Point defects in crystals that contain silicon: maximum shift of a host atom, defect formation energy and outward shift of the neighbours

For each of 7 point defects in crystals that contain silicon, maximum shift of a host atom, defect formation energy and outward shift of the neighbours are given. These were obtained with MACE-MPA-0, run in MACE.

```
crystal	crystal structure	defect	max. shift of a host atom (Å)	defect formation energy (eV)	mean outward shift of neighbours (Å)
Si5Ge	P2/m	Si-on-Ge antisite, cell of 24 atoms	0.033	0.0	-0.031
ZrSi5N8	I-4	Si vacancy (site 2 of 2), cell of 27 atoms	1.138	6.5	0.690
SiGe4	C2/m	Si-on-Ge antisite (site 3 of 4), cell of 30 atoms	0.049	0.0	-0.048
Si	Cmcm	Si vacancy (site 2 of 3), cell of 59 atoms	0.408	2.6	-0.301
Co4SiGe	Pmc2_1	Ge-on-Co antisite (next to 8 Co, 2 Ge and 3 Si), cell of 24 atoms	0.315	1.4	0.036
Si4Ge3	R3m	Si vacancy (site 5 of 8), cell of 41 atoms	1.788	2.8	-0.538
TiNiSi4	R-3m	Ni-on-Si antisite (10-fold site), cell of 24 atoms	0.127	-0.2	-0.035
```

Where the maximum shift of a host atom is larger, the defect formation energy is usually higher as well. Compare the Ni-on-Si antisite in TiNiSi4 (maximum shift of a host atom 0.127 Å, defect formation energy −0.2 eV) with the Si-on-Ge antisite in Si5Ge (maximum shift of a host atom 0.033 Å, defect formation energy 0.0 eV). The Ni-on-Si antisite in TiNiSi4 has the larger maximum shift of a host atom, yet the lower defect formation energy. The largest maximum shift of a host atom is found for the Si vacancy in Si4Ge3 (1.788 Å), the smallest for the Si-on-Ge antisite in Si5Ge (0.033 Å).